**Sheets that contain oxygen: layer spacing, mean nearest-neighbour distance, band gap and energy above the bulk**

Here are 6 sheets that contain oxygen, and for each one we've got the layer spacing, mean nearest-neighbour distance, band gap and energy above the bulk, computed with LDA using SIESTA 5.4.2.

| crystal | layer spacing (Å) | mean nearest-neighbour distance (Å) | band gap (eV) | energy above the bulk (J/m²) |
|---|---|---|---|---|
| WMo3O12 | 6.8265 | 1.797 | 0.00 | 0.475 |
| TaNbO4 | 4.7264 | 2.015 | 0.00 | 0.320 |
| HfSnO3 | 6.3968 | 2.080 | 2.29 | 0.274 |
| MgPbO2 | 4.2455 | 2.086 | 2.20 | 0.293 |
| MgSn3O4 | 4.6638 | 2.099 | 1.07 | 0.453 |
| TiBrO | 7.7190 | 2.152 | 0.00 | 0.333 |

Energy above the bulk and band gap mostly pull in opposite directions in this table. It doesn't hold for MgSn3O4 compared with TaNbO4. Its energy above the bulk is higher (0.453 J/m² against 0.320 J/m²), yet its band gap, at 1.07 eV, is larger than that of TaNbO4, at 0.00 eV.